The table below lists the density, band gap and lattice parameter c of 7 crystals of space group I4/m, which we calculate with PBE+D3(BJ) in the unnamed code.

\begin{tabular}{lrrr}
\hline
crystal & density (g/cm³) & band gap (eV) & c (Å) \\
\hline
BiF5 & 5.2 & 2.076 & 4.3359 \\
TaF5 & 5.0 & 5.147 & 4.0769 \\
NbF5 & 3.4 & 4.507 & 4.0891 \\
NbBr5 & 4.4 & 1.052 & 5.2649 \\
AsF5 & 3.3 & 3.934 & 3.8569 \\
NbCl5 & 2.8 & 1.709 & 4.9602 \\
PF5 & 2.7 & 6.003 & 3.6421 \\
\hline
\end{tabular}

The band gap ranges from 1.052 eV for NbBr5 to 6.003 eV for PF5. Most crystals that have a larger lattice parameter c show a smaller band gap.

Compare TaF5 with AsF5: TaF5 has the larger lattice parameter c, 4.0769 Å against 3.8569 Å, while its band gap of 5.147 eV is larger than the 3.934 eV of AsF5. The 3 crystals that contain niobium have a mean band gap of 2.423 eV, the others one of 4.290 eV.